Values of Debye temperature, volume per atom and minimum direct gap in crystals of two elements

Calculations with PBE+D3(BJ), run in SIESTA, provide the Debye temperature, volume per atom and minimum direct gap of the 17 crystals of two elements below.

| crystal | structure | elastic Debye temperature (K) | volume per atom (Å³) | minimum direct gap (eV) |
|---|---|---|---|---|
| MgO | rock salt | 958.1 | 9.471 | 4.552 |
| AlN | zinc blende | 913.3 | 10.498 | 4.358 |
| LiBr | NiAs type | 294.9 | 19.760 | 5.298 |
| LiBr | rock salt | 310.5 | 19.797 | 5.218 |
| ZnSe | P6_222 | 317.8 | 20.259 | 1.179 |
| AlAs | zinc blende | 384.2 | 23.190 | 2.055 |
| ZnSe | wurtzite | 258.2 | 23.297 | 1.457 |
| GaAs | zinc blende | 319.5 | 23.421 | 0.374 |
| CdSe | P3_221 | 194.8 | 23.493 | 0.685 |
| LiBr | zinc blende | 165.2 | 24.507 | 5.158 |
| LiBr | wurtzite | 158.9 | 24.528 | 5.117 |
| MgSe | wurtzite | 234.3 | 26.421 | 2.745 |
| CdSe | wurtzite | 160.9 | 29.155 | 0.741 |
| AlSb | zinc blende | 288.0 | 29.481 | 1.612 |
| KCl | rock salt | 247.9 | 30.835 | 5.341 |
| MgTe | zinc blende | 178.2 | 33.634 | 2.589 |
| KBr | rock salt | 181.0 | 34.947 | 4.666 |

MgO shows the highest Debye temperature in the table, at 958.1 K, while LiBr (wurtzite) shows the lowest Debye temperature, at 158.9 K. The table shows a tendency for the volume per atom to be smaller when the Debye temperature is higher. One exception involves KCl and LiBr (zinc blende). The Debye temperature of KCl (247.9 K) exceeds that of LiBr (zinc blende) (165.2 K), while its volume per atom (30.835 Å³) is larger than that of LiBr (zinc blende) (24.507 Å³). A mean Debye temperature of 528.5 K holds for the 3 crystals that contain aluminium, against 284.3 K for the rest.